For this exercise we take 7 crystals of space group Amm2 and tabulate their band gap and mean nearest-neighbour distance, values that were calculated with r2SCAN+D3(BJ) using the unnamed code. Only the mean atomic mass does not stem from the calculations, since the formula already determines it.

| crystal | band gap (eV) | mean nearest-neighbour distance (Å) | mean atomic mass (u) |
|---|---|---|---|
| KNbO3 | 2.44 | 2.07 | 36.0 |
| Al3PN2 | 1.09 | 1.93 | 23.3 |
| B3PN2 | 1.00 | 1.56 | 15.2 |
| B2AsN | 0.55 | 1.61 | 27.6 |
| Hf2TiTaN2 | 0.00 | 2.12 | 102.3 |
| Hf2TiNbN2 | 0.00 | 2.12 | 87.6 |
| Ga3PN2 | 0.00 | 2.00 | 44.7 |

If we order the crystals by mean atomic mass, the band gap mostly decreases along the list, so a higher mean atomic mass tends to come with a smaller band gap. One exception is KNbO3 compared with B3PN2. Its mean atomic mass of 36.0 u exceeds the 15.2 u of B3PN2, while its band gap of 2.44 eV is larger than the 1.00 eV of B3PN2.